## Electron affinity and minimum direct gap for a set of films that contain lanthanum

The data cover 8 films that contain lanthanum. For each one the table gives the electron affinity and minimum direct gap. We calculated them with HSE06, using the unnamed plane-wave code.

```
crystal           crystal structure    film  electron affinity (eV)  minimum direct gap (eV)
LaBiTeO2(100)                  I4mm   6.1 Å                    4.05                     0.71
La2MgHfO6(11-20)                R-3   8.6 Å                    1.62                     5.04
La2SeNF(110)                   C2/m  15.1 Å                    1.88                     3.08
LaBiO4(001)                    C2/c   4.1 Å                    4.19                     2.57
LaZnPO(101)                  P4/nmm   3.6 Å                    1.67                     2.63
LaAs2(001)                   P2_1/c  15.2 Å                    3.18                     0.82
LaNbO4(110)                    C2/c  14.6 Å                    0.86                     5.33
LaTaO4(110)                  Cmc2_1   7.6 Å                    1.27                     5.37
```

The largest minimum direct gap belongs to LaTaO4(110) (5.37 eV). The smallest minimum direct gap belongs to LaBiTeO2(100) (0.71 eV). As a rule of thumb, a larger electron affinity comes with a smaller minimum direct gap in this table. Some crystals do not follow it. La2SeNF(110) is an exception. Its electron affinity is larger than that of LaZnPO(101) (1.88 eV against 1.67 eV). Yet its minimum direct gap is larger: 3.08 eV against 2.63 eV.